## Crystals of the CsCl type: Fermi velocity and Drude plasma energy

For 7 crystals of the CsCl type I calculated the Fermi velocity and Drude plasma energy with LDA (VWN), using FLEUR MaX-R8.1, and collected the results in the table below. The crystal structures were relaxed beforehand with PBE, not with the method used for these values.

```
crystal	mean Fermi velocity (×10⁵ m/s)	Drude plasma energy (eV)
InRh	3.89	4.80
MgAg	12.64	8.42
MgAu	13.01	8.72
AlIr	4.26	4.44
InSb	11.36	9.19
AlRu	5.52	7.70
MgPd	7.91	7.61
```

Of all the entries, InRh has the lowest Fermi velocity (3.89 ×10⁵ m/s), while MgAu has the highest (13.01 ×10⁵ m/s). Looking down the columns, crystals with a higher Fermi velocity usually also show a higher Drude plasma energy.

For MgAg and InSb, the Fermi velocity is 12.64 ×10⁵ m/s and 11.36 ×10⁵ m/s, and the Drude plasma energy is 8.42 eV and 9.19 eV. Here the crystal with the higher Fermi velocity has the lower Drude plasma energy, against the tendency. The 3 crystals that contain magnesium have a mean Fermi velocity of 11.19 ×10⁵ m/s, and the rest have a mean of 6.26 ×10⁵ m/s.